Here is what I got for 6 crystals of three elements. The table lists their elastic constant C12 and maximum zone-centre phonon frequency without LO shift, all calculated with rev-vdW-DF2 in VASP.

| crystal | structure | C12 (GPa) | max. phonon at Γ, no LO shift (cm⁻¹) |
|---|---|---|---|
| GePbC2 | P-6m2 | 132.69 | 760.7 |
| AlSiTe | R-3m | 24.91 | 472.0 |
| GeSnO2 | P4mm | 97.05 | 462.1 |
| Fe2SeS | P4mm | 72.46 | 407.2 |
| MoTeSe | P-6m2 | 35.84 | 330.0 |
| SnPbBr6 | P312 | 9.72 | 193.8 |

I see a tendency for a higher maximum zone-centre phonon frequency without LO shift to come with a higher elastic constant C12, with a few entries that don't follow it. One case that doesn't fit is AlSiTe compared with Fe2SeS. The maximum zone-centre phonon frequency without LO shift of AlSiTe is 472.0 cm⁻¹ and that of Fe2SeS is 407.2 cm⁻¹, but the elastic constant C12 of AlSiTe (24.91 GPa) is lower than the 72.46 GPa of Fe2SeS. GePbC2 has the highest elastic constant C12 in the table at 132.69 GPa, and SnPbBr6 has the lowest elastic constant C12 at 9.72 GPa.